# Crystals that contain sulfur and their calculated net spin moments per atom

For 7 crystals that contain sulfur, the net spin moments per atom given below were calculated at the HSE06 level using the unnamed code. The structures used here are those obtained from an earlier relaxation with LDA. The mean atomic mass is not a calculated result but follows directly from the chemical formula.

```
crystal	net moment per atom (μB)	mean atomic mass (u)
CsTiSeS (Pmm2)	0.250	72.95
TiVPb2S6 (Pmm2)	0.100	70.56
RbTiSeS (Pmm2)	0.250	61.09
KTiSeS (Pmm2)	0.250	49.50
MnZnS2 (P4/mmm)	1.245	46.11
MnS (rock salt)	2.375	43.50
Cr2S3 (R-3)	0.000	40.03
```

The net spin moment per atom and the mean atomic mass of these crystals do not appear to be related in any systematic way. A mean net spin moment per atom of 0.212 μB is found for the 4 entries that contain titanium, as against 1.207 μB for the others.